Calculated Debye temperature, longitudinal speed of sound and maximum zone-centre phonon frequency without LO shift of crystals of space group Pmm2 that contain hafnium

We calculated the Debye temperature, longitudinal speed of sound and maximum zone-centre phonon frequency without LO shift of 12 crystals of space group Pmm2 that contain hafnium with PET-OMat-S, using UPET. The results are collected in the table.

```
crystal    elastic Debye temperature (K)  longitudinal speed of sound (km/s)  max. phonon at Γ, no LO shift (cm⁻¹)
DyZrHf2                              256                                3.79                                148.72
ErZrHf2                              263                                3.85                                152.47
LuZrHf2                              256                                3.79                                152.81
HfTiCuBi3                            206                                3.28                                193.21
ScHf2V                               186                                3.41                                202.10
HfTiCuSb3                            272                                4.15                                221.61
HfTiCuAs3                            285                                4.44                                248.62
HfTiCuP3                             269                                4.79                                322.94
HfNbW2Si4                            330                                5.09                                409.43
HfVW2Si4                             346                                5.21                                416.39
Zr3HfC2N2                            612                                7.24                                582.08
Zr2HfTiN4                            586                                6.97                                652.07
```

No crystal in the table exceeds the maximum zone-centre phonon frequency without LO shift of Zr2HfTiN4, which is 652.07 cm⁻¹, and none falls below that of DyZrHf2, which is 148.72 cm⁻¹. In most cases, the crystals with a higher maximum zone-centre phonon frequency without LO shift are also those with a higher longitudinal speed of sound. The tendency does not hold for ScHf2V and ErZrHf2. With 202.10 cm⁻¹ against 152.47 cm⁻¹, ScHf2V has the higher maximum zone-centre phonon frequency without LO shift, but with 3.41 km/s against 3.85 km/s, its longitudinal speed of sound is lower. Another such case is HfTiCuBi3 compared with DyZrHf2. The maximum zone-centre phonon frequency without LO shift of HfTiCuBi3, 193.21 cm⁻¹, is higher than the 148.72 cm⁻¹ found for DyZrHf2, yet the longitudinal speed of sound of HfTiCuBi3 (3.28 km/s) is lower than that of DyZrHf2 (3.79 km/s). Going down a group in the series HfTiCuP3 322.94 cm⁻¹, HfTiCuAs3 248.62 cm⁻¹, HfTiCuSb3 221.61 cm⁻¹, HfTiCuBi3 193.21 cm⁻¹, the maximum zone-centre phonon frequency without LO shift decreases at every step.